# Density of states near the Fermi level, density, Fermi velocity and transverse speed of sound of elemental crystals

Here is a table of 8 elemental crystals with their density of states near the Fermi level, density, Fermi velocity and transverse speed of sound, all calculated with LAK in VASP.

```
crystal   DOS within 0.2 eV of the Fermi level (states/eV per atom)  density (g/cm³)  mean Fermi velocity (×10⁵ m/s)  transverse speed of sound (km/s)
Au (fcc)                                                        0.3             17.0                           14.40                               0.8
Rh (fcc)                                                        1.4             11.8                            5.86                               3.4
Ru (fcc)                                                        1.1             11.9                            6.71                               3.7
Co (fcc)                                                        0.6              8.5                            5.37                               3.3
Mo (bcc)                                                        0.5              9.8                            8.23                               3.4
Cr (bcc)                                                        0.6              7.4                            5.50                               4.2
Ni (fcc)                                                        1.2              8.7                            3.63                               3.5
Ti (fcc)                                                        1.5              4.4                            3.31                               3.1
```

Of all the entries, Cr comes out with the highest transverse speed of sound (4.2 km/s) and Au with the lowest (0.8 km/s). Comparing the density of states near the Fermi level with the transverse speed of sound across the table, no obvious trend shows up.